Below are calculated values of the transverse speed of sound, shear modulus, bulk modulus and formation energy for 13 crystals of three elements. The method is PET-OMat-S, and the program is UPET.

| crystal | transverse speed of sound (km/s) | shear modulus (GPa) | bulk modulus (GPa) | formation energy (eV/atom) |
|---|---|---|---|---|
| Ta3Nb3W2 (Pmmm) | 1.518 | 32.26 | 202 | −0.0064 |
| Fe2CoPb (F-43m) | 2.015 | 44.97 | 116 | 0.3724 |
| NaIrS2 (P-3m1) | 2.427 | 37.07 | 72 | −0.7066 |
| GdCo3Ni2 (P6/mmm) | 2.538 | 58.33 | 133 | −0.1553 |
| MnFeNi2 (Pmmm) | 2.714 | 60.11 | 129 | −0.0253 |
| ZrWC (P3m1) | 2.859 | 89.83 | 202 | −0.3879 |
| CoNiCu (Imm2) | 2.890 | 75.27 | 180 | 0.0854 |
| AlSb2P3 (P-3m1) | 2.937 | 42.71 | 82 | 0.0130 |
| Si6Ge3C (Cm) | 4.217 | 61.48 | 87 | 0.1915 |
| ZrCo6Si6 (P6/mmm) | 4.373 | 124.24 | 202 | −0.5984 |
| Ti2NbN3 (P-3m1) | 4.546 | 129.78 | 270 | −1.4993 |
| ZrTiC2 (P4/nmm) | 5.247 | 158.70 | 221 | −0.8224 |
| Sc2ZrN3 (Immm) | 5.401 | 153.87 | 209 | −1.9665 |

Most crystals with a higher shear modulus also have a higher transverse speed of sound. The rule is not strict. The tendency fails for MnFeNi2 and AlSb2P3. Of the two, MnFeNi2 has the higher shear modulus, with 60.11 GPa against 42.71 GPa. But the transverse speed of sound of MnFeNi2 is lower: 2.714 km/s against 2.937 km/s.